Elastic constant C11, volume per atom and band gap across crystals of three elements

This section reports the elastic constant C11, volume per atom and band gap of 19 crystals of three elements. The values were computed at the vdW-DF-cx level using SIESTA 5.4.2.

```
crystal                     C11 (GPa)  volume per atom (Å³)  band gap (eV)
Ta2VP3 (P-6)                    199.2                16.860           0.00
Sr3PbO (Pm-3m)                   95.9                26.995           0.00
GaAgTe2 (P-4m2)                  75.6                30.669           0.00
GeSnO2 (P4mm)                    99.2                15.994           0.60
ScCuSe2 (R-3m)                   71.3                24.882           0.92
LiMgSb (half-Heusler)            51.7                21.978           0.00
HfNiSi (half-Heusler)           288.0                15.856           0.76
CsSnCl3 (cubic perovskite)       60.5                34.788           0.87
Sn2SeS (R-3m)                    95.4                26.084           0.00
CuScO2 (R-3m)                   214.0                12.709           2.34
Sc3CdC (Pm-3m)                  145.2                18.438           0.00
Pb4Bi2O (I4/mmm)                 88.0                29.385           0.00
MgHgSe2 (R-3m)                   92.2                22.366           0.00
HfPtSi (half-Heusler)           251.9                18.594           1.31
Na2MgHg (P6_3/mmc)               38.5                25.191           0.00
HgPbTe2 (R-3m)                   68.6                30.778           0.00
CsSnI3 (cubic perovskite)        46.0                48.102           0.30
In2CdSe4 (I-4)                   46.0                28.318           0.83
ScPdAs (half-Heusler)           141.7                18.860           0.47
```

The elastic constant C11 ranges from 38.5 GPa for Na2MgHg to 288.0 GPa for HfNiSi. Where the elastic constant C11 is higher, the volume per atom is mostly smaller. The tendency does not hold for Sr3PbO and LiMgSb: Sr3PbO has the higher elastic constant C11, 95.9 GPa against 51.7 GPa, but a larger volume per atom, 26.995 Å³ against 21.978 Å³. The tendency is broken once more by GaAgTe2 in comparison with Na2MgHg. Of the two, GaAgTe2 shows the higher elastic constant C11, 75.6 GPa as opposed to 38.5 GPa. Its volume per atom of 30.669 Å³ is larger than that of Na2MgHg, which is 25.191 Å³.